Calculated band gaps for crystals that contain barium

For 10 crystals that contain barium, we calculated the band gaps with r2SCAN0, using VASP. The results are collected in the table that follows. The crystal structures used here had been relaxed beforehand with a different method, PBE. Unlike the other columns, the mean atomic mass requires no calculation of the crystal. The formula alone fixes it.

```
crystal,structure,mean atomic mass (u),band gap (eV)
Ba3MgZn2B3O9F3,R3,38.1,6.464
BaSrTi2O6,Imm2,41.7,4.630
BaTiO3,Amm2,46.6,4.875
BaTiO3,P4mm,46.6,4.296
BaTiO3,R3m,46.6,5.051
Ba2ScNbO6,Fm-3m,50.9,5.233
Ba2YNbO6,Fm-3m,55.2,5.497
BaLa2TiO6,R32,55.9,4.536
Ba2LaNbO6,Fm-3m,60.2,5.513
Ba2TiPbO6,Fm-3m,62.6,3.615
```

Of all the crystals in the table, Ba3MgZn2B3O9F3 has the largest band gap, at 6.464 eV, and Ba2TiPbO6 has the smallest, at 3.615 eV. Knowing the band gap of a crystal here tells us little about its mean atomic mass. If we separate the 6 crystals that contain titanium from the rest, the mean band gap comes to 4.500 eV for that group and 5.677 eV for the others.

Calculations of this kind do not show whether all of these crystals can actually be made, and some of them exist only on paper.